# The mean nearest-neighbour distance and formation energy of crystals of two elements

For 17 crystals of two elements, the mean nearest-neighbour distance and formation energy were calculated with MACE-MPA-0 using MACE, and the results are gathered in the following table.

```
crystal           mean nearest-neighbour distance (Å)  formation energy (eV/atom)
Ga2O3 (R-3)                                      1.94                     -1.9321
Al2Ni (P-62m)                                    2.49                     -0.4623
V2Si (P6_3/mmc)                                  2.47                     -0.3909
BaSi2 (P4_132)                                   2.76                     -0.3477
InTe (NiAs type)                                 3.17                     -0.2883
MnSi2 (I4/mcm)                                   2.43                     -0.2422
V3Sb (Pm-3n)                                     2.55                     -0.1648
V7Rh (Im-3m)                                     2.60                     -0.1617
Al2Cu (I4/mcm)                                   2.54                     -0.1546
Ta2Al3 (I4/mmm)                                  2.82                     -0.1476
MnAl12 (Im-3)                                    2.64                     -0.1025
TaFe3 (Fm-3m)                                    2.57                     -0.0820
NbMo3 (P4/mmm)                                   2.77                     -0.0789
Ta3Nb5 (Pmmm)                                    2.83                     -0.0049
Fe4N (P-43m)                                     1.77                      0.1727
Si3C (P3)                                        1.95                      0.2222
Ga4C (Pm-3m)                                     2.33                      0.5849
```

For the crystals considered here, knowing the formation energy says little about the mean nearest-neighbour distance, as no consistent relation between them can be seen. Of all the crystals listed, Ga4C shows the highest formation energy (0.5849 eV/atom), while the lowest formation energy belongs to Ga2O3 (-1.9321 eV/atom).